**Table of elastic constant C44, Fermi velocity and shear modulus for crystals of space group I4/mmm**

We calculated the elastic constant C44, Fermi velocity and shear modulus of 10 crystals of space group I4/mmm with r2SCAN. The calculations were run in the unnamed code, and the results are collected in the table below.

\begin{tabular}{lrrr}
\hline
crystal & C44 (GPa) & mean Fermi velocity (×10⁵ m/s) & shear modulus (GPa) \\
\hline
Al2Pt & 104.8 & 9.982 & 44 \\
TaMo2 & 100.6 & 8.148 & 115 \\
VSi2 & 218.3 & 5.409 & 139 \\
PtRhRu2 & 225.6 & 5.067 & 183 \\
TiIr3 & 223.6 & 4.000 & 186 \\
TaGa3 & 80.1 & 3.870 & 91 \\
NiCu2Pt & 87.4 & 3.594 & 57 \\
TaAl3 & 117.1 & 3.377 & 116 \\
Al2Co & 158.5 & 3.285 & 70 \\
Cr2Al & 108.2 & 2.993 & 115 \\
\hline
\end{tabular}

Of the crystals listed, TiIr3 has the highest shear modulus, at 186 GPa, and Al2Pt has the lowest shear modulus, at 44 GPa. Broadly, the shear modulus follows the elastic constant C44: a higher elastic constant C44 mostly goes with a higher shear modulus.

One exception is Al2Pt. Its elastic constant C44 is higher than that of TaGa3 (104.8 GPa against 80.1 GPa), yet its shear modulus is lower (44 GPa against 91 GPa). Another case that does not follow the tendency involves Al2Co and TaMo2. With 158.5 GPa, the elastic constant C44 of Al2Co is higher than the 100.6 GPa of TaMo2, while the shear modulus of Al2Co is lower, 70 GPa against 115 GPa. The 4 crystals that contain aluminium have a mean shear modulus of 86 GPa. For the others the mean is 128 GPa.